Listed below are 8 magnesium vacancies in crystals that contain oxygen together with their defect formation energy, maximum shift of a host atom and outward shift of the neighbours, as calculated with SevenNet-l3i5 in SevenNet.

| crystal | crystal structure | defect | defect formation energy (eV) | max. shift of a host atom (Å) | mean outward shift of neighbours (Å) |
|---|---|---|---|---|---|
| MgZnO2 | R-3m | Mg vacancy, cell of 63 atoms | 5.4 | 0.2 | 0.167 |
| Mg2ZnO3 | Immm | Mg vacancy, cell of 29 atoms | 6.8 | 0.2 | 0.154 |
| CaMgO2 | R-3m | Mg vacancy, cell of 27 atoms | 7.6 | 0.2 | 0.214 |
| BaSrMgTeO6 | F-43m | Mg vacancy, cell of 39 atoms | 7.7 | 0.2 | 0.050 |
| Mg2ZnCdO4 | Pm | Mg vacancy (site 2 of 2), cell of 31 atoms | 7.8 | 0.6 | 0.268 |
| MgAlInO4 | Imma | Mg vacancy, cell of 27 atoms | 8.0 | 0.2 | 0.145 |
| Mg3Zn2CdO6 | P3m1 | Mg vacancy (site 2 of 3), cell of 35 atoms | 8.0 | 0.3 | 0.295 |
| MgScGaO4 | Imma | Mg vacancy, cell of 27 atoms | 8.1 | 0.2 | 0.157 |

There is a general tendency for the outward shift of the neighbours to be larger where the maximum shift of a host atom is larger. The tendency breaks down for the Mg vacancy in Mg2ZnCdO4 and the Mg vacancy in Mg3Zn2CdO6: the Mg vacancy in Mg2ZnCdO4 has the larger maximum shift of a host atom of the two (0.6 Å against 0.3 Å), yet its outward shift of the neighbours (0.268 Å) is smaller than that of the Mg vacancy in Mg3Zn2CdO6 (0.295 Å). Of the crystals in the table, the Mg vacancy in Mg3Zn2CdO6 has the largest outward shift of the neighbours, at 0.295 Å, and the Mg vacancy in BaSrMgTeO6 the smallest, at 0.050 Å.

All defects considered here are neutral. Their energies are given for atoms exchanged with the pure elements.